Below are the band gaps of 14 crystals that contain arsenic. They come from LDA calculations in GPAW. We used structures relaxed with PBEsol. The column for mean atomic mass is derived from the formula rather than calculated.

| crystal | structure | band gap (eV) | mean atomic mass (u) |
|---|---|---|---|
| BiSb6As | R3m | 0.000 | 127 |
| AlSbAsN | P3m1 | 0.000 | 59 |
| MgSiAs2 | I-42d | 1.079 | 51 |
| Al4GaInAs6 | P3m1 | 0.461 | 62 |
| Ga3AsP2 | P3m1 | 1.120 | 58 |
| Ag6AsPS6 | R3 | 0.887 | 68 |
| Al4Sb2AsP | I-42m | 0.594 | 57 |
| In3SbAsP | Cm | 0.000 | 95 |
| BaSrCd2As4O14 | P1 | 2.449 | 44 |
| AlGa2BAs4 | Pm | 0.175 | 60 |
| Ga3As2P | I-4m2 | 0.750 | 65 |
| GaIn3Sb2As2 | Pmm2 | 0.000 | 101 |
| Al4Sb2AsP | P-42m | 0.577 | 57 |
| ZnCdAsBr | R3m | 0.000 | 83 |

Band gap and mean atomic mass mostly run in opposite directions. A larger band gap usually comes with a lower mean atomic mass. Compare Ag6AsPS6 with AlSbAsN. The band gap of Ag6AsPS6 is larger, at 0.887 eV against 0.000 eV. But its mean atomic mass is higher, at 68 u against 59 u.